The table below lists the substitution energy, change in volume per atom and density of states near the Fermi level of 13 point defects in crystals that contain niobium, all calculated with PBE+D3(BJ) in VASP 6.6.1.

```
crystal     crystal structure                      defect  substitution energy (eV)  change in volume (%)  DOS within 0.4 eV of the Fermi level (states/eV per atom)
NbWS4                   P-6m2   N-doped, cell of 24 atoms                     1.903                  −0.7                                                       0.41
NbWTe2Se2                P3m1   I-doped, cell of 24 atoms                    −0.755                   0.5                                                       0.33
NbMo3S8                  Pmm2  Bi-doped, cell of 24 atoms                     5.630                   5.4                                                       0.39
NbSbS4                  P-6m2  Sn-doped, cell of 24 atoms                     3.446                   3.3                                                       0.52
TaNbW2S8                 Pmm2  Bi-doped, cell of 24 atoms                     4.553                   5.4                                                       0.37
NbMoSe2S2               P-6m2  In-doped, cell of 24 atoms                     4.057                   2.6                                                       0.33
NbMoS4                  P-6m2  Sc-doped, cell of 24 atoms                     0.060                   1.7                                                       0.27
ZrNbTeS3                 P3m1  Al-doped, cell of 24 atoms                     1.025                   2.1                                                       0.48
NbMo3Se4S4               P3m1   I-doped, cell of 36 atoms                     0.835                   0.4                                                       0.27
Nb2Se3S                  P3m1  As-doped, cell of 24 atoms                     1.930                   0.7                                                       0.66
NbSnSe2S2                P3m1  Bi-doped, cell of 24 atoms                     1.926                   2.0                                                       0.37
TaNbTe2Se2              P-6m2  Ga-doped, cell of 24 atoms                     3.059                   1.2                                                       0.73
NbMoSe3S                 P3m1  Br-doped, cell of 24 atoms                     0.247                  −0.8                                                       0.39
```

On the whole, crystals with a larger change in volume per atom also have a higher substitution energy. The tendency is not without exceptions. Compare Sc-doped NbMoS4 and N-doped NbWS4. Although Sc-doped NbMoS4 has the larger change in volume per atom (1.7 %, with −0.7 % for N-doped NbWS4), its substitution energy is lower, at 0.060 eV against 1.903 eV. Splitting the table, the 7 crystals that contain selenium average 0.9 % in change in volume per atom, and the rest average 2.9 %.

The energies listed are for neutral defects, referenced to the pure elements for the atoms added or removed.